## Point defects in crystals that contain nitrogen: maximum shift of a host atom, outward shift of the neighbours and density of states near the Fermi level

The table lists the maximum shift of a host atom, outward shift of the neighbours and density of states near the Fermi level of 14 point defects in crystals that contain nitrogen, which we calculate with r2SCAN in the unnamed code.

\begin{tabular}{lrrrrr}
\hline
crystal & crystal structure & defect & max. shift of a host atom (Å) & mean outward shift of neighbours (Å) & DOS within 0.4 eV of the Fermi level (states/eV per atom) \\
\hline
Ga5AsP2N2 & R3m & P vacancy (site 2 of 2), cell of 39 atoms & 0.21 & -0.108 & 0.108 \\
Hf3InN4 & Pm-3m & Hf vacancy, cell of 31 atoms & 0.17 & 0.092 & 0.161 \\
Zr2CN & P4/mmm & Zr vacancy (next to 2 C and 4 N), cell of 31 atoms & 0.13 & 0.124 & 0.187 \\
TaNb4N5 & P-6m2 & Nb vacancy (site 1 of 2), cell of 39 atoms & 0.16 & 0.077 & 0.200 \\
Ta4N5 & I4/m & N vacancy (5-fold site), cell of 35 atoms & 0.18 & -0.044 & 0.217 \\
Zr2Hf3N5 & R-3m & Zr vacancy, cell of 29 atoms & 0.10 & 0.078 & 0.252 \\
TiTaCN & R3m & Ta vacancy, cell of 27 atoms & 0.16 & 0.062 & 0.261 \\
ZrHfN2 & Pm & N vacancy (site 1 of 6), cell of 23 atoms & 0.03 & 0.025 & 0.311 \\
ZrHf5TiN7 & R3m & N vacancy (site 7 of 7), cell of 41 atoms & 0.12 & 0.065 & 0.323 \\
TaWN2 & Imm2 & Ta-on-W antisite, cell of 32 atoms & 0.01 & 0.005 & 0.331 \\
Sc5N4 & R-3m & N vacancy (site 1 of 2), cell of 35 atoms & 0.08 & 0.066 & 0.371 \\
Hf4N3 & I4/mmm & N vacancy (site 2 of 2), cell of 34 atoms & 0.03 & 0.007 & 0.459 \\
HfTi4N4 & I4/m & Ti-on-Hf antisite, cell of 36 atoms & 0.05 & -0.055 & 0.464 \\
Ti5Ge3N & P6\_3/mcm & N vacancy, cell of 35 atoms & 0.10 & 0.097 & 0.586 \\
\hline
\end{tabular}

Crystals with a higher density of states near the Fermi level mostly have a smaller maximum shift of a host atom. One exception involves the N vacancy in Ti5Ge3N and the N vacancy in ZrHfN2. The density of states near the Fermi level of the N vacancy in Ti5Ge3N is higher (0.586 states/eV per atom against 0.311 states/eV per atom), but its maximum shift of a host atom is larger (0.10 Å against 0.03 Å). Of all entries, the N vacancy in Ti5Ge3N has the highest density of states near the Fermi level, at 0.586 states/eV per atom, and the P vacancy in Ga5AsP2N2 has the lowest, at 0.108 states/eV per atom.